Using UPET with PET-MAD-S 1.6, we obtained the surface energy and mean nearest-neighbour distance of 11 films with (001) faces, listed below.

| crystal | crystal structure | film | surface energy (J/m²) | mean nearest-neighbour distance (Å) |
|---|---|---|---|---|
| CaSi(001) | Cmcm | 13.5 Å | 0.910 | 2.740 |
| Ti3Sn(001) | Cmcm | 4.7 Å | 1.659 | 2.766 |
| RbBr(001) | rock salt | 10.2 Å | 0.129 | 3.433 |
| Cs2Te(001) | Pnma | 17.1 Å | 0.200 | 3.726 |
| AuPdSn6Bi2(001) | P2 | 5.9 Å | 0.300 | 2.799 |
| TiAl2(001) | I4_1/amd | 12.1 Å | 1.677 | 2.726 |
| Fe(001) | fcc | 8.5 Å | 3.661 | 2.347 |
| MnP(001) | Pnma | 5.8 Å | 2.531 | 2.233 |
| PbSe(001) | rock salt | 18.6 Å | 0.202 | 2.868 |
| AgPbAsS3(001) | P2_1/c | 10.8 Å | 0.255 | 2.415 |
| HfWO4(001) | P2_1 | 5.2 Å | 2.293 | 1.962 |

As a general tendency, the surface energy is lower in crystals whose mean nearest-neighbour distance is larger. The trend does not hold for Ti3Sn(001) and AgPbAsS3(001). Although Ti3Sn(001) has the larger mean nearest-neighbour distance (2.766 Å versus 2.415 Å), its surface energy of 1.659 J/m² is higher than the 0.255 J/m² of AgPbAsS3(001). The surface energy ranges from 0.129 J/m² for RbBr(001) to 3.661 J/m² for Fe(001).